### The density and lattice parameter a of crystals of space group Fd-3m that contain oxygen

The density and lattice parameter a of 13 crystals of space group Fd-3m that contain oxygen are shown below. They were computed with SevenNet 0.13.0 at the SevenNet-l3i5 level. The column for mean atomic mass is taken from the formula of each crystal. It is not a calculated result.

| crystal | density (g/cm³) | a (Å) | mean atomic mass (u) |
|---|---|---|---|
| Ti2Bi2O7 | 7.370 | 10.41 | 56.9 |
| LiReO4 | 4.925 | 8.85 | 42.9 |
| Mn2Sb2O7 | 5.989 | 10.11 | 42.3 |
| Cd2Re2O7 | 8.424 | 10.38 | 64.5 |
| Lu2Mn2O7 | 7.832 | 9.90 | 52.0 |
| Sc2Hf2O7 | 6.931 | 10.23 | 50.8 |
| GeO2 | 2.720 | 7.99 | 34.9 |
| Cd2Os2O7 | 8.694 | 10.31 | 65.2 |
| Ni3O4 | 5.830 | 8.18 | 34.3 |
| Ta2Mn2O7 | 6.958 | 10.37 | 53.1 |
| Lu2Zr2O7 | 7.476 | 10.46 | 58.6 |
| Sc2Zr2O7 | 4.662 | 10.31 | 34.9 |
| Sc2Ti2O7 | 4.099 | 9.88 | 27.1 |

Of the crystals in the table, Lu2Zr2O7 has the largest lattice parameter a, at 10.46 Å. GeO2 has the smallest, at 7.99 Å. The lattice parameter a and the mean atomic mass tend to rise together. A larger lattice parameter a usually goes with a higher mean atomic mass. The tendency does not hold for Sc2Zr2O7 and Lu2Mn2O7. The lattice parameter a of Sc2Zr2O7 is larger: 10.31 Å against 9.90 Å. But its mean atomic mass is lower: 34.9 u against 52.0 u. Only one element changes in the series Sc2Ti2O7 9.88 Å, Sc2Zr2O7 10.31 Å, Sc2Hf2O7 10.23 Å. The lattice parameter a shows no steady trend down the group. Cd2Re2O7 and Sc2Zr2O7 show how the mean atomic mass can differ at a similar lattice parameter a. The lattice parameter a is 10.38 Å and 10.31 Å. The mean atomic mass is 64.5 u and 34.9 u.